# Crystals of space group R3 that contain platinum: density and elastic constant C13

The table lists the density and elastic constant C13 of 11 crystals of space group R3 that contain platinum, calculated with MACE-MPA-0 in MACE 0.3.16.

```
crystal,density (g/cm³),C13 (GPa)
Pt3PO4F3,6.4,21
Pt4SbAs7,10.4,92
In4Ni3Pt,10.3,93
Ni3PtGe4,9.9,109
Pd3PtSi4,9.1,110
Al4Ni3Pt,7.6,121
Al4CuPt3,10.9,125
Al4Pt3Rh,11.4,132
Co6NiPtSi8,7.7,162
Co6PdPtSi8,7.9,162
Co3PtSi4,8.6,167
```

Al4Pt3Rh has the highest density in the table (11.4 g/cm³), and Pt3PO4F3 has the lowest density (6.4 g/cm³). Density and elastic constant C13 show no systematic correlation here.